**Crystals of space group Pmm2: calculated maximum atomic spin moments**

This table gives maximum atomic spin moments for 9 crystals of space group Pmm2. The values are not measured. They were calculated with LDA, using SIESTA. Before these calculations, the structures had been relaxed with PBE, which is a different method. The column with the mean atomic mass was not calculated. It is obtained from the formula of each crystal.

```
crystal,max. spin moment of an atom (μB),mean atomic mass (u)
MnCo2Au,3.471,92
Fe3CoNi5Pt3,2.995,92
Fe2Ni3Pd2Pt,3.149,87
Fe2Ni6Pd3Pt,3.029,82
Co7W,1.554,75
TiTaN2,0.000,64
MnFe2Co4Ni5,2.666,58
MnCo2Ni,1.952,58
Fe3Ni5,2.583,58
```

The table shows a tendency for the maximum atomic spin moment to increase with the mean atomic mass. Some crystals do not fit this tendency. Co7W and MnFe2Co4Ni5 do not follow this tendency. Co7W has the higher mean atomic mass (75 u against 58 u), but its maximum atomic spin moment is smaller (1.554 μB against 2.666 μB). MnCo2Au has the largest maximum atomic spin moment, 3.471 μB. TiTaN2 has the smallest, 0.000 μB. The mean maximum atomic spin moment is 2.884 μB for the 5 crystals that contain iron and 1.744 μB for the crystals that do not.